Calculated band gap, volume per atom and extinction coefficient at 589 nm of crystals that contain oxygen

For 10 crystals that contain oxygen, the table gives the band gap, volume per atom and extinction coefficient at 589 nm as calculated with r2SCAN. The calculations were run in VASP 6.6.1.

```
crystal	structure	band gap (eV)	volume per atom (Å³)	extinction coefficient at 589 nm
LaAlO3	R-3c	4.4	10.880	0.00
Sr2TaAlO6	Fm-3m	4.1	11.835	0.00
TiO2	I4_1/amd	2.5	11.470	0.00
SrCaTi2O6	P4/mmm	2.3	11.735	0.00
CuCNO	P6_3mc	1.7	12.156	0.00
ZrGe2SnO6	P4/mmm	1.7	13.429	0.01
LaSeO	Cmce	0.9	20.957	0.21
GaInCuO4	R3m	0.0	11.604	0.14
Co2CuPdO4	P2/m	0.0	10.035	1.85
PdPb3O4	I4/mmm	0.0	16.061	1.48
```

In this table, a higher extinction coefficient at 589 nm mostly goes along with a smaller band gap. This does not hold for LaSeO and GaInCuO4. Although LaSeO has the higher extinction coefficient at 589 nm of the two (0.21 against 0.14), its band gap is larger, at 0.9 eV against 0.0 eV.

The calculations describe the crystals as given, but they do not establish that all of them can be made. Some have so far existed only on paper.